We use the unnamed code to calculate, with PBEsol, the mean nearest-neighbour distance and density of 9 crystals of space group P4/nmm. The table collects the results. The formula fixes the mean atomic mass, so no calculation enters it.

```
crystal  mean nearest-neighbour distance (Å)  mean atomic mass (u)  density (g/cm³)
Nb2Pd                                   2.73                    97             9.75
HfGeSe                                  2.71                   110             9.97
YPt2PbP                                 2.65                   143            11.98
CeCrAsS                                 2.61                    75             6.51
SrCuTeF                                 2.56                    74             6.19
In2BiN                                  2.46                   113             8.74
ZrHfC2                                  2.30                    73             9.78
PrFeAsO                                 2.29                    72             7.82
CaGaN                                   2.03                    41             4.41
```

Nb2Pd has the largest mean nearest-neighbour distance in the table, 2.73 Å, and CaGaN has the smallest mean nearest-neighbour distance, 2.03 Å. Where the mean atomic mass is higher, the mean nearest-neighbour distance tends to be larger too. Compare YPt2PbP and Nb2Pd. The mean atomic mass of YPt2PbP is higher, 143 u against 97 u, but its mean nearest-neighbour distance is smaller: 2.65 Å against 2.73 Å.